### Density of states near the Fermi level and Fermi velocity calculated for elemental crystals

I calculated the density of states near the Fermi level and Fermi velocity of 10 elemental crystals with WC, using Quantum ESPRESSO, and collected the results in the following table. The crystal structures used here had been relaxed beforehand with PBEsol.

```
crystal  structure  DOS within 0.2 eV of the Fermi level (states/eV per atom)  mean Fermi velocity (×10⁵ m/s)
Au          I4/mmm                                                      0.288                            13.7
Cu          I4/mmm                                                      0.309                            10.8
Al             fcc                                                      0.390                            15.0
W              bcc                                                      0.468                             8.3
Pb             fcc                                                      0.493                            14.2
Sn          I4/mmm                                                      0.555                            15.1
Ta             bcc                                                      1.311                             6.2
Ni          I4/mmm                                                      1.381                             3.3
Y              hcp                                                      1.947                             2.6
Pd             fcc                                                      2.114                             3.0
```

Sn had the highest Fermi velocity of all the crystals, 15.1 ×10⁵ m/s, whereas the Fermi velocity of Y was the lowest, 2.6 ×10⁵ m/s. I found that a higher Fermi velocity usually went together with a lower density of states near the Fermi level. The trend was broken by Sn and Cu: although the Fermi velocity of Sn (15.1 ×10⁵ m/s) was higher than that of Cu (10.8 ×10⁵ m/s), its density of states near the Fermi level (0.555 states/eV per atom) was higher than that of Cu (0.309 states/eV per atom).